## Crystals of space group P4/nbm: mean nearest-neighbour distances

Calculated with MACE-MPA-0 in MACE 0.3.16, the mean nearest-neighbour distances of 13 crystals of space group P4/nbm are set out below. Mean atomic masses are taken from the formulae and do not come from the calculations.

<table>
<tr><th>crystal</th><th>mean nearest-neighbour distance (Å)</th><th>mean atomic mass (u)</th></tr>
<tr><td>SiCO4</td><td>1.527</td><td>17.3</td></tr>
<tr><td>HfGeO4</td><td>1.873</td><td>52.5</td></tr>
<tr><td>BiVO4</td><td>1.885</td><td>54.0</td></tr>
<tr><td>HfTiO4</td><td>1.938</td><td>48.4</td></tr>
<tr><td>ZrTiO4</td><td>1.941</td><td>33.8</td></tr>
<tr><td>NiPdB</td><td>2.130</td><td>58.6</td></tr>
<tr><td>PtSi4</td><td>2.501</td><td>61.5</td></tr>
<tr><td>LaGa6</td><td>2.637</td><td>79.6</td></tr>
<tr><td>PtGe4</td><td>2.639</td><td>97.1</td></tr>
<tr><td>LaAl6</td><td>2.698</td><td>43.0</td></tr>
<tr><td>PtSn4</td><td>2.842</td><td>134.0</td></tr>
<tr><td>NiBi4</td><td>2.877</td><td>178.9</td></tr>
<tr><td>PtBi4</td><td>2.960</td><td>206.2</td></tr>
</table>

- At 2.960 Å, the mean nearest-neighbour distance of PtBi4 is the largest in the table. The mean nearest-neighbour distance of SiCO4, at 1.527 Å, is the smallest.
- Where the mean nearest-neighbour distance is larger, the mean atomic mass is generally higher too.
- The tendency does not hold for LaAl6 and NiPdB. Here the crystal with the larger mean nearest-neighbour distance, LaAl6 (2.698 Å against 2.130 Å), has the lower mean atomic mass (43.0 u against 58.6 u).